For 12 point defects in crystals that contain germanium, the defect formation energy, maximum shift of a host atom and density of states near the Fermi level were calculated at the PBEsol level using GPAW. The results are collected in the following table.

| crystal | crystal structure | defect | defect formation energy (eV) | max. shift of a host atom (Å) | DOS within 0.4 eV of the Fermi level (states/eV per atom) |
|---|---|---|---|---|---|
| HfNi2PdGe2 | P4mm | Ni-on-Ge antisite (next to 4 Hf, 4 Ni and 1 Pd), cell of 24 atoms | 0.666 | 0.16 | 0.78 |
| Mo3Ge | Pm-3n | Mo vacancy, cell of 31 atoms | 1.729 | 0.11 | 0.53 |
| Ba2SiGe | Amm2 | Ba interstitial, cell of 29 atoms | 2.413 | 0.47 | 0.47 |
| Ca2Ge2Sn | P4/mbm | Ca vacancy, cell of 29 atoms | 2.973 | 0.07 | 0.45 |
| NiGe2 | fluorite | C interstitial, cell of 25 atoms | 4.069 | 0.65 | 0.40 |
| WMoSi3Ge | P4mm | W-on-Ge antisite, cell of 24 atoms | 2.863 | 0.02 | 0.31 |
| YAl2Ge2 | P-3m1 | Y vacancy, cell of 29 atoms | 2.662 | 0.11 | 0.25 |
| GeP3 | R-3m | Ge-on-P antisite, cell of 32 atoms | 0.268 | 0.08 | 0.22 |
| Si3Ge4Sn | P3m1 | Ge vacancy (next to 1 Ge and 3 Sn), cell of 31 atoms | 0.832 | 0.43 | 0.20 |
| WSiGe | I4mm | W vacancy, cell of 26 atoms | 2.393 | 0.10 | 0.20 |
| Si4GeC3 | Amm2 | Ge-on-C antisite (site 2 of 2), cell of 32 atoms | 1.201 | 0.33 | 0.14 |
| Ge | diamond | Cu interstitial, cell of 33 atoms | 1.726 | 0.06 | 0.13 |

Knowing the density of states near the Fermi level of a crystal in this table says little about its defect formation energy. Reading down the defect formation energy column, the highest value is that of the C interstitial in NiGe2, 4.069 eV, and the lowest value is that of the Ge-on-P antisite in GeP3, 0.268 eV. The defects are neutral, and their energies refer to atoms exchanged with the pure elements.